## Data on effective electron mass and band gap for crystals that contain magnesium

Using VASP at the PBE level, we calculated the effective electron mass and band gap of 8 crystals that contain magnesium. The table summarizes the results. The mean atomic mass is not a calculated result but follows from the chemical formula.

```
crystal      structure  mean atomic mass (u)  electron mass (mₑ)  band gap (eV)
NaMgBO3           C2/c                  17.7               0.464           3.61
Mg3HgGe2Se8         C2                  75.0               0.136           0.94
Mg4Si3SnN8         R3m                  25.8               0.218           0.82
MgCd2SnS4         Pmm2                  62.0               0.393           1.19
Mg2Zn3O5            Cm                  32.5               0.239           1.52
MgCdB4C4          P2/m                  22.8               0.529           0.50
Mg4CdS5            R3m                  37.0               0.251           2.25
MgZn3Si4N8        R-3m                  27.8               0.403           2.20
```

Among these crystals, the band gap of NaMgBO3 is largest, at 3.61 eV. That of MgCdB4C4 is smallest, at 0.50 eV. The effective electron mass varies without a discernible dependence on the band gap.

The band gaps given here, computed with PBE, are expected to lie below measured values.